**A table of germanium vacancies in crystals that contain germanium: maximum shift of a host atom and outward shift of the neighbours**

For each of 9 germanium vacancies in crystals that contain germanium, the table gives the maximum shift of a host atom and outward shift of the neighbours, computed with PBEsol using the GPAW 26.7.0 code.

| crystal | crystal structure | defect | max. shift of a host atom (Å) | mean outward shift of neighbours (Å) |
|---|---|---|---|---|
| Si11Ge5 | Pm | Ge vacancy (site 4 of 5), cell of 31 atoms | 0.462 | -0.2 |
| Si5Ge7 | P3m1 | Ge vacancy (site 2 of 7), cell of 47 atoms | 0.400 | -0.4 |
| GeSnC2 | – | Ge vacancy, sheet, cell of 31 atoms | 0.285 | 0.0 |
| Si5Ge2 | Cm | Ge vacancy (site 3 of 4), cell of 41 atoms | 1.671 | -0.6 |
| Si3Ge7 | Imm2 | Ge vacancy (site 2 of 4), cell of 29 atoms | 1.964 | -0.6 |
| Si3Ge2Sn | P3m1 | Ge vacancy (site 1 of 2), cell of 23 atoms | 0.315 | -0.3 |
| SiGe2 | P3m1 | Ge vacancy (site 2 of 8), cell of 35 atoms | 0.437 | -0.4 |
| Si3Ge5 | Cm | Ge vacancy (site 1 of 5), cell of 31 atoms | 0.347 | -0.3 |
| Ge5Sn | P3m1 | Ge vacancy (site 3 of 5), cell of 23 atoms | 1.103 | -0.5 |

Where the maximum shift of a host atom is larger, the outward shift of the neighbours is usually smaller. The trend is not without exceptions. The maximum shift of a host atom of the Ge vacancy in Si11Ge5 is larger than that of the Ge vacancy in Si5Ge7, 0.462 Å compared with 0.400 Å, but the outward shift of the neighbours of the Ge vacancy in Si11Ge5 is larger: -0.2 Å against -0.4 Å.